We calculated the density of states near the Fermi level and Fermi velocity of 16 crystals of the NiAs type with PBE, using FLEUR MaX-R8.1. The results are shown in the table below. The atomic positions and cell shapes come from an earlier relaxation with PBEsol. The mean atomic mass is not a result of the calculations. It follows directly from the chemical formula.

| crystal | DOS within 0.2 eV of the Fermi level (states/eV per atom) | mean atomic mass (u) | mean Fermi velocity (×10⁵ m/s) |
|---|---|---|---|
| PtBi | 0.46 | 202.03 | 8.957 |
| AuSn | 0.31 | 157.84 | 11.569 |
| IrSn | 0.40 | 155.47 | 7.494 |
| AgAu | 0.27 | 152.42 | 8.209 |
| TaAs | 0.30 | 127.94 | 3.778 |
| MoAs | 0.51 | 85.44 | 5.238 |
| FePd | 0.75 | 81.13 | 3.809 |
| PdS | 0.49 | 69.24 | 4.267 |
| MnSe | 0.76 | 66.95 | 3.898 |
| CrSe | 0.71 | 65.48 | 3.379 |
| MnAs | 0.71 | 64.93 | 3.359 |
| MoP | 0.43 | 63.46 | 5.899 |
| TiCu | 1.11 | 55.71 | 2.878 |
| MoN | 0.47 | 54.98 | 6.958 |
| CuS | 0.71 | 47.80 | 4.632 |
| BP | 0.27 | 20.89 | 10.472 |

Comparing any two crystals in the table, the one with the higher Fermi velocity will usually have the lower density of states near the Fermi level. This is a general pattern rather than a rule without exceptions. MoAs does not follow this pattern. Its Fermi velocity of 5.238 ×10⁵ m/s is higher than the 3.778 ×10⁵ m/s of TaAs, yet its density of states near the Fermi level, 0.51 states/eV per atom, is higher than that of TaAs (0.30 states/eV per atom).